### Electron affinity, band gap and ionisation energy of films with (110) faces

Each of the 9 films with (110) faces in the table was calculated with optB86b-vdW in VASP, and the columns give the electron affinity, band gap and ionisation energy that came out. We did not relax the structures with the same method. They had been relaxed with PBE before these calculations.

| crystal | crystal structure | film | electron affinity (eV) | band gap (eV) | ionisation energy (eV) |
|---|---|---|---|---|---|
| In2Ge2O7(110) | C2/m | 10.6 Å | 6.1 | 1.464 | 7.6 |
| ZnGeAs2(110) | I-42d | 4.1 Å | 4.5 | 0.966 | 5.5 |
| ZnGeP2(110) | I-42d | 9.7 Å | 4.7 | 0.752 | 5.5 |
| CuCl(110) | zinc blende | 9.6 Å | 4.3 | 1.095 | 5.4 |
| GaCuSe2(110) | I-42d | 10.1 Å | 4.5 | 0.862 | 5.3 |
| InP(110) | zinc blende | 12.6 Å | 4.4 | 0.934 | 5.3 |
| KI(110) | CsCl type | 15.4 Å | 2.2 | 2.934 | 5.1 |
| SiGeSn2(110) | Imm2 | 12.4 Å, H-capped | 4.2 | 0.551 | 4.8 |
| SiGe(110) | zinc blende | 21.8 Å, H-capped | 3.8 | 0.821 | 4.6 |

A larger electron affinity is usually found in the crystals with a higher ionisation energy, although not in every case. Compare CuCl(110) with GaCuSe2(110). Although CuCl(110) has a higher ionisation energy (5.4 eV versus 5.3 eV), its electron affinity is smaller (4.3 eV versus 4.5 eV).